# Density of states near the Fermi level and Fermi velocity of crystals of space group R3m

Here are 10 crystals of space group R3m, with their density of states near the Fermi level and Fermi velocity as calculated with PBE using CP2K. The atoms sit where a prior relaxation with PBEsol placed them.

| crystal | DOS within 0.2 eV of the Fermi level (states/eV per atom) | mean Fermi velocity (×10⁵ m/s) |
|---|---|---|
| AlCu2Ag | 0.27 | 8.6 |
| TaGe2B | 0.30 | 7.5 |
| NbGe2B | 0.33 | 6.6 |
| GePb2C | 0.24 | 5.8 |
| VGe2B | 0.42 | 5.2 |
| HfWSiC | 0.37 | 4.0 |
| Cu2PtIr | 0.93 | 3.5 |
| Cu2PtRh | 1.05 | 3.4 |
| VGe2Sb | 0.75 | 2.5 |
| CoPdSeO | 0.67 | 2.0 |

Looking at Fermi velocity alone, AlCu2Ag leads with 8.6 ×10⁵ m/s, and CoPdSeO trails with 2.0 ×10⁵ m/s. As a rule, the Fermi velocity falls as the density of states near the Fermi level rises in this table. TaGe2B and GePb2C go against this tendency. TaGe2B has the higher density of states near the Fermi level (0.30 states/eV per atom against 0.24 states/eV per atom), yet its Fermi velocity is higher than that of GePb2C: 7.5 ×10⁵ m/s compared with 5.8 ×10⁵ m/s.